## Results for crystals of two elements: Fermi velocity and density

For 10 crystals of two elements, the Fermi velocity and density were calculated with PW91 using GPAW, and the results are collected in the table below. No calculation was needed for the mean atomic mass, which is obtained from the formula.

```
crystal  structure  mean Fermi velocity (×10⁵ m/s)  density (g/cm³)  mean atomic mass (u)
Si3Sn        Fm-3m                          12.467              4.6                 50.74
SrCd     CsCl type                           5.562              5.0                100.02
GeSn     NiAs type                           9.776              6.3                 95.67
Ge3Sn        Fm-3m                          10.411              6.5                 84.15
HfAl2       P6/mmm                           5.792              7.2                 77.48
BiTe     rock salt                          11.745              8.2                168.29
TiRu     CsCl type                           6.986              8.5                 74.47
NiCu        P4/mmm                           2.792              8.9                 61.12
NiCu       WC type                           3.442              8.9                 61.12
HfSi          Cmmm                           5.062              9.6                103.29
```

- There is a general tendency for the density to fall as the Fermi velocity rises: a higher Fermi velocity mostly goes with a lower density.
- The trend does not hold everywhere. Compare BiTe and SrCd, with a Fermi velocity of 11.745 ×10⁵ m/s and 5.562 ×10⁵ m/s respectively. Although BiTe has the higher Fermi velocity, its density of 8.2 g/cm³ is higher than the 5.0 g/cm³ found for SrCd.
- For the 3 crystals that contain tin, the mean Fermi velocity comes to 10.885 ×10⁵ m/s. For all other crystals it is 5.912 ×10⁵ m/s.